### Minimum direct gaps in a set of crystals that contain yttrium

The following table holds calculated values. It gives the minimum direct gaps for 10 crystals that contain yttrium. The calculations used vdW-DF-cx in SIESTA. The geometries come from an earlier relaxation with r2SCAN, a separate method. The column for mean atomic mass needs no calculation. It is taken from the chemical formula.

| crystal | structure | mean atomic mass (u) | minimum direct gap (eV) |
|---|---|---|---|
| YScC3N6 | Cm | 23.09 | 2.199 |
| YSc2AlO6 | P-6m2 | 30.18 | 3.396 |
| LaYAl2O6 | P4/mmm | 37.78 | 3.504 |
| YSc4InN6 | Amm2 | 38.97 | 1.017 |
| YAl2In2N5 | I-4m2 | 44.25 | 1.078 |
| YSc3In2N6 | Amm2 | 44.79 | 0.865 |
| Y2Sc2InN5 | Immm | 45.26 | 0.669 |
| Y4Zr3HfO14 | R-3m | 46.90 | 2.920 |
| LaYIn2O6 | P4/mmm | 55.35 | 2.276 |
| LaLu2YO6 | P4/mmm | 67.38 | 1.146 |

In this table, the minimum direct gap and the mean atomic mass show no clear relation. The 5 crystals that contain oxygen have a mean minimum direct gap of 2.648 eV. The remaining crystals have a mean of 1.166 eV. LaYAl2O6 has the largest minimum direct gap in the table, at 3.504 eV. Y2Sc2InN5 has the smallest, at 0.669 eV.